Comparing formation energy and mean nearest-neighbour distance across crystals that contain tantalum

For 20 crystals that contain tantalum, we compute the formation energy and mean nearest-neighbour distance with PBEsol, using VASP, and collect the results in the table below. We do not calculate the mean atomic mass. We take it from the formula of each crystal.

\begin{tabular}{lrrrr}
\hline
crystal & structure & mean atomic mass (u) & formation energy (eV/atom) & mean nearest-neighbour distance (Å) \\
\hline
TaNb2PO10 & P4mm & 39.84 & -2.438 & 1.777 \\
K2TaNbO6 & C2 & 44.80 & -2.604 & 2.095 \\
TaHO3 & R-3c & 45.99 & -2.133 & 1.563 \\
Y2TaNbO8 & P-4m2 & 48.30 & -3.234 & 2.009 \\
ScTaO4 & Pnc2 & 48.32 & -3.270 & 1.954 \\
TaMoO4 & I4\_1md & 56.82 & -2.390 & 1.982 \\
Cs3TaNb2O9 & Cmmm & 60.63 & -2.444 & 2.218 \\
ZrHfTa2O8 & Pm & 63.30 & -3.051 & 2.063 \\
Ta2NbWO8 & P-1 & 63.89 & -2.488 & 2.000 \\
TaCrN2 & Imm2 & 65.24 & -0.996 & 2.104 \\
TiTa2Mo2C5 & I4/mmm & 66.17 & -0.449 & 2.140 \\
TiTaNbCo9 & P4mm & 71.01 & -0.262 & 2.507 \\
TaVSi2Ge2 & Cm & 72.22 & -0.350 & 2.608 \\
LaTa3Pb3O12 & R3m & 78.70 & -2.498 & 2.062 \\
TaNbCo4 & R-3m & 84.93 & -0.230 & 2.479 \\
HfTa4C5 & R-3m & 96.23 & -0.762 & 2.229 \\
Ta5WC6 & C2/m & 96.72 & -0.527 & 2.208 \\
TaWGe4 & P4/mmm & 109.22 & -0.154 & 2.712 \\
TaMo3 & R-3m & 117.20 & -0.096 & 2.736 \\
YTaW2Mo2 & Imm2 & 138.24 & 0.101 & 2.819 \\
\hline
\end{tabular}

The highest formation energy we find is that of YTaW2Mo2, 0.101 eV/atom, and the lowest formation energy is that of ScTaO4, -3.270 eV/atom. Most crystals follow one pattern here: the larger the mean nearest-neighbour distance, the higher the formation energy. The trend breaks for ZrHfTa2O8 and TaHO3. Although the mean nearest-neighbour distance of ZrHfTa2O8 is larger (2.063 Å, compared with 1.563 Å for TaHO3), the formation energy of ZrHfTa2O8 is lower (-3.051 eV/atom, compared with -2.133 eV/atom). ZrHfTa2O8 and TaCrN2 have nearly the same mean nearest-neighbour distance (2.063 Å and 2.104 Å), but their formation energies differ clearly (-3.051 eV/atom and -0.996 eV/atom). The 10 crystals that contain oxygen have a mean formation energy of -2.655 eV/atom, while the others average -0.372 eV/atom.